# Crystals of four elements: mean nearest-neighbour distance and density

The following table covers 11 crystals of four elements and gives their mean nearest-neighbour distance and density as calculated with MACE-MPA-0 in MACE 0.3.16. The formula alone sets the mean atomic mass, so this column is not a calculated result.

```
crystal,structure,mean nearest-neighbour distance (Å),mean atomic mass (u),density (g/cm³)
LuZnAlPd,F-43m,2.84,93,8.8
LiFeAgTe2,C2/m,2.75,85,5.3
AlGa2Sb2As,F222,2.74,81,6.0
AlIn2BAs4,Pmm2,2.37,71,4.9
ZrHfMoN3,P3m1,2.22,68,9.9
Ga3BAs3N,Cm,2.07,57,5.1
Rb3Cr2AgO8,P-3m1,2.00,43,3.8
VPbB2O6,R-3,1.56,38,5.4
Mg4ZnCdO6,Pm,2.13,31,4.9
Li2CdSiO4,Pmm2,1.91,27,4.7
MgFeS2O8,C2/m,1.58,23,3.1
```

LuZnAlPd has the largest mean nearest-neighbour distance in the table, at 2.84 Å, and VPbB2O6 the smallest, at 1.56 Å. The mean atomic mass and the mean nearest-neighbour distance mostly increase together across the table. One exception is Rb3Cr2AgO8 compared with Mg4ZnCdO6. Its mean atomic mass is higher (43 u against 31 u), while its mean nearest-neighbour distance is smaller (2.00 Å against 2.13 Å).